## Calculated density of states near the Fermi level, volume per atom and band gap of crystals of space group R-3m

Below are calculated values of density of states near the Fermi level, volume per atom and band gap for 11 crystals of space group R-3m. The calculations used rev-vdW-DF2 in VASP.

<table>
<tr><th>crystal</th><th>DOS within 0.2 eV of the Fermi level (states/eV per atom)</th><th>volume per atom (Å³)</th><th>band gap (eV)</th></tr>
<tr><td>CuO2</td><td>0.9</td><td>10.0</td><td>0.0</td></tr>
<tr><td>Zr2Ti2C3N</td><td>0.3</td><td>11.4</td><td>0.0</td></tr>
<tr><td>BrN2O</td><td>0.5</td><td>14.3</td><td>0.0</td></tr>
<tr><td>Sc2GeS</td><td>0.3</td><td>19.1</td><td>0.0</td></tr>
<tr><td>NaAl2As2</td><td>0.2</td><td>22.4</td><td>0.0</td></tr>
<tr><td>PtTe</td><td>0.5</td><td>23.2</td><td>0.0</td></tr>
<tr><td>Ga2TeSe2</td><td>0.3</td><td>23.8</td><td>0.0</td></tr>
<tr><td>In2Se3</td><td>0.1</td><td>25.5</td><td>0.0</td></tr>
<tr><td>CoSb2Te4</td><td>0.6</td><td>27.5</td><td>0.0</td></tr>
<tr><td>Bi3Se4</td><td>0.4</td><td>29.1</td><td>0.0</td></tr>
<tr><td>AlPbTe</td><td>0.6</td><td>32.3</td><td>0.0</td></tr>
</table>

No clear link between density of states near the Fermi level and volume per atom appears here. The 4 crystals that contain tellurium have a mean volume per atom of 26.7 Å³. The others have a mean of 18.8 Å³. The volume per atom is largest for AlPbTe, with 32.3 Å³. It is smallest for CuO2, with 10.0 Å³.